## Calculated density of states near the Fermi level and distance to the site's neighbours of point defects in crystals that contain selenium

For 9 point defects in crystals that contain selenium, the density of states near the Fermi level and distance to the site's neighbours were calculated with PBE+D3(BJ), using VASP 6.6.1, and are collected in the table below.

| crystal | crystal structure | defect | DOS within 0.4 eV of the Fermi level (states/eV per atom) | mean distance to neighbours (Å) |
|---|---|---|---|---|
| PtTeSe | P3m1 | 11.1% P | 0.312 | 2.45 |
| NbMoSe4 | P-6m2 | 6.25% Cl | 0.299 | 2.55 |
| PtSeS | P-3m1 | Cl-doped, cell of 24 atoms | 0.271 | 2.56 |
| Ti2Se3S | P3m1 | Sc-doped, cell of 24 atoms | 0.495 | 2.64 |
| Ta2Se3S | P3m1 | Br-doped, cell of 24 atoms | 0.543 | 2.70 |
| Pt3TeSe5 | P3m1 | Bi-doped, cell of 36 atoms | 0.325 | 2.76 |
| TaNbTe2Se2 | P-6m2 | 11.1% In | 0.647 | 2.77 |
| NbSe2 | CdI2 type | 25% Bi | 0.406 | 2.81 |
| Hf4Te5Se3 | P3m1 | I-doped, cell of 36 atoms | 0.271 | 2.96 |

Sorting the crystals by density of states near the Fermi level leaves the distance to the site's neighbours without any clear order, so the two appear unrelated in this set. No crystal in the table has a distance to the site's neighbours above that of I-doped Hf4Te5Se3, which is 2.96 Å, and none has one below that of PtTeSe with 11.1% P, which is 2.45 Å. A mean distance to the site's neighbours of 2.59 Å is found for the 3 crystals that contain platinum, against 2.74 Å for the remaining ones.